**Computed mean nearest-neighbour distance and maximum atomic spin moment of sheets that contain germanium**

All values in the table below are results of calculations with PBEsol in VASP 6.6.1. They give the mean nearest-neighbour distance and maximum atomic spin moment of 6 sheets that contain germanium.

```
crystal     mean nearest-neighbour distance (Å)  max. spin moment of an atom (μB)
CrWGe2Te6                                  2.60                               2.9
MoSiGe2O6                                  1.86                               1.6
CrGeTe3                                    2.58                               3.0
Mn2GeO2                                    1.89                               2.8
V2GeO2                                     1.91                               0.9
Cr2GeSnTe6                                 2.66                               3.0
```

The mean nearest-neighbour distance hardly distinguishes MoSiGe2O6 from Mn2GeO2 (1.86 Å against 1.89 Å). The maximum atomic spin moment, however, is 1.6 μB for MoSiGe2O6 and 2.8 μB for Mn2GeO2. A larger mean nearest-neighbour distance goes, as a rule, with a larger maximum atomic spin moment. A counterexample is provided by CrWGe2Te6 and CrGeTe3. The mean nearest-neighbour distance is 2.60 Å for CrWGe2Te6 and 2.58 Å for CrGeTe3, so that of CrWGe2Te6 is larger. The maximum atomic spin moment is 2.9 μB for CrWGe2Te6 and 3.0 μB for CrGeTe3, so that of CrWGe2Te6 is smaller. The 3 crystals that contain tellurium have a mean maximum atomic spin moment of 3.0 μB. For the remaining crystals the mean is 1.8 μB.